# Crystals of three elements compared by formation energy, mean nearest-neighbour distance and density

The table below lists the formation energy, mean nearest-neighbour distance and density of 11 crystals of three elements, calculated with LDA in SIESTA. The column for mean atomic mass follows from each formula and is not an output of the calculations.

| crystal | formation energy (eV/atom) | mean atomic mass (u) | mean nearest-neighbour distance (Å) | density (g/cm³) |
|---|---|---|---|---|
| TaNbBi2 (Imm2) | 0.4507 | 173 | 2.85 | 12.922 |
| FeOs2Sn (Heusler) | 0.4998 | 139 | 2.67 | 15.791 |
| In2TeSe (R3m) | −0.3776 | 109 | 2.73 | 5.906 |
| NiIr2Si6 (Immm) | −0.5415 | 68 | 2.36 | 7.870 |
| BaSbO3 (C2/m) | −2.4530 | 61 | 2.18 | 6.814 |
| TaMoO4 (P2_1/c) | −2.6321 | 57 | 2.00 | 9.201 |
| HfTiO4 (P-4m2) | −3.6704 | 48 | 1.97 | 8.061 |
| MgSnO3 (cubic perovskite) | −1.7438 | 38 | 2.16 | 5.017 |
| GaAlN2 (Pmn2_1) | −1.4377 | 31 | 1.89 | 4.844 |
| K2SiO3 (Cmcm) | −2.6322 | 26 | 2.01 | 3.229 |
| ScBN2 (P-3m1) | −0.6969 | 21 | 1.82 | 3.696 |

By and large, mean nearest-neighbour distance increases along with mean atomic mass across these crystals. Against the tendency, TaMoO4 shows a higher mean atomic mass than MgSnO3 (57 u vs. 38 u), while its mean nearest-neighbour distance is smaller (2.00 Å vs. 2.16 Å). Of all entries, TaNbBi2 has the largest mean nearest-neighbour distance at 2.85 Å, while ScBN2 has the smallest at 1.82 Å.

Volumes from LDA tend to be slightly smaller than measured ones, which makes the densities slightly too high.